## Calculated lattice parameter b, lattice parameter a and maximum zone-centre phonon frequency without LO shift of crystals of space group P2/m that contain sulfur

This table gives calculated values of lattice parameter b, lattice parameter a and maximum zone-centre phonon frequency without LO shift for 8 crystals of space group P2/m that contain sulfur. The calculations were done with PBE+D3(BJ) in VASP.

```
crystal	b (Å)	a (Å)	max. phonon at Γ, no LO shift (cm⁻¹)
HfSnSe2S2	3.69	5.9197	303.26
ZrSnS4	3.64	5.7448	329.58
PtSnS4	3.63	5.3010	332.59
HfSnS4	3.62	5.7820	326.36
GeSnS4	3.54	5.7660	360.61
TiPtS4	3.48	5.4385	341.54
NbGaS4	3.41	5.5255	351.78
HfMoS4	3.36	5.6898	361.23
```

The maximum zone-centre phonon frequency without LO shift ranges from 303.26 cm⁻¹ for HfSnSe2S2 up to 361.23 cm⁻¹ for HfMoS4. Broadly speaking, where the maximum zone-centre phonon frequency without LO shift is higher, the lattice parameter b is smaller. Compared with HfSnS4, ZrSnS4 has the higher maximum zone-centre phonon frequency without LO shift (329.58 cm⁻¹ against 326.36 cm⁻¹), yet its lattice parameter b of 3.64 Å is larger than the 3.62 Å of HfSnS4. The mean maximum zone-centre phonon frequency without LO shift is 330.48 cm⁻¹ for the 5 crystals that contain tin, and 351.52 cm⁻¹ for those that do not.